Results for crystals of three elements: formation energies

The table below lists the formation energies of 20 crystals of three elements, as calculated with PET-MAD-S 1.6 in UPET 0.3.1. The mean atomic mass listed in the table is obtained from the formula and not from the calculations.

| crystal | mean atomic mass (u) | formation energy (eV/atom) |
|---|---|---|
| LiAgF2 (R-3m) | 38 | -2.1592 |
| YScN2 (C2/m) | 40 | -2.0512 |
| LaYN2 (P4/mmm) | 64 | -1.7400 |
| SrTlI3 (Cmcm) | 135 | -1.6395 |
| La5SbN4 (C2/m) | 87 | -1.4836 |
| LaPt2Si2 (P4/nmm) | 117 | -1.1867 |
| TaNbP2 (Imm2) | 84 | -1.0659 |
| Cs2Pt3S4 (Fmmm) | 109 | -0.9215 |
| Nb2CN (Amm2) | 53 | -0.9157 |
| ZrTaC2 (C2/m) | 74 | -0.9133 |
| Nb3Ru2N5 (R-3m) | 55 | -0.5577 |
| Sn4TeSe3 (R-3m) | 105 | -0.3788 |
| Hg3Pb2Se5 (I-4m2) | 141 | -0.3195 |
| ZrTa3Si4 (Pmm2) | 93 | -0.3040 |
| Ga3Sb2P (P3m1) | 81 | -0.2571 |
| Si3GeC4 (Cm) | 26 | -0.1494 |
| Ga2B3As5 (R3m) | 55 | -0.0472 |
| CdRuP2 (R3m) | 69 | -0.0458 |
| Si6GeC5 (R3) | 25 | 0.0067 |
| GaIn3P4 (I-43m) | 67 | 0.1261 |

At 0.1261 eV/atom, the formation energy of GaIn3P4 is the highest in this set. That of LiAgF2, at -2.1592 eV/atom, is the lowest. No clear relation between mean atomic mass and formation energy is apparent in this table.